The table below lists the maximum gap near the Fermi level, change in volume per atom and distance to the site's neighbours of 7 point defects in crystals that contain oxygen, which we calculate with PBEsol in Quantum ESPRESSO 7.5.

<table>
<tr><th>crystal</th><th>crystal structure</th><th>defect</th><th>max. gap near the Fermi level (eV)</th><th>change in volume (%)</th><th>mean distance to neighbours (Å)</th></tr>
<tr><td>TiZnO3</td><td>R3c</td><td>Au-doped, cell of 40 atoms</td><td>1.7</td><td>1.69</td><td>2.284</td></tr>
<tr><td>ZrTiPb2O6</td><td>I4mm</td><td>8.33% F</td><td>2.5</td><td>1.60</td><td>2.198</td></tr>
<tr><td>CdGeO3</td><td>R-3</td><td>12.5% Sb</td><td>1.4</td><td>2.78</td><td>2.373</td></tr>
<tr><td>Ca4Al6O13</td><td>I-43m</td><td>3.85% N</td><td>2.1</td><td>0.39</td><td>1.861</td></tr>
<tr><td>AlInCu2O4</td><td>P-3m1</td><td>Cd-doped, cell of 32 atoms</td><td>0.3</td><td>1.94</td><td>2.105</td></tr>
<tr><td>Sc2SeSO</td><td>P6_3mc</td><td>8.33% Ca</td><td>0.4</td><td>3.27</td><td>2.281</td></tr>
<tr><td>HfGeO4</td><td>Cmmm</td><td>Ga-doped, −0.8% biaxial strain in the (010) plane, cell of 24 atoms</td><td>2.2</td><td>0.26</td><td>1.994</td></tr>
</table>

- In most cases, a crystal with a larger change in volume per atom has a smaller maximum gap near the Fermi level.
- An exception is ZrTiPb2O6 with 8.33% F: its change in volume per atom of 1.60 % is larger than that of Ca4Al6O13 with 3.85% N (0.39 %), while its maximum gap near the Fermi level of 2.5 eV is larger than that of Ca4Al6O13 with 3.85% N (2.1 eV).
- The change in volume per atom ranges from 0.26 % for Ga-doped HfGeO4 to 3.27 % for Sc2SeSO with 8.33% Ca.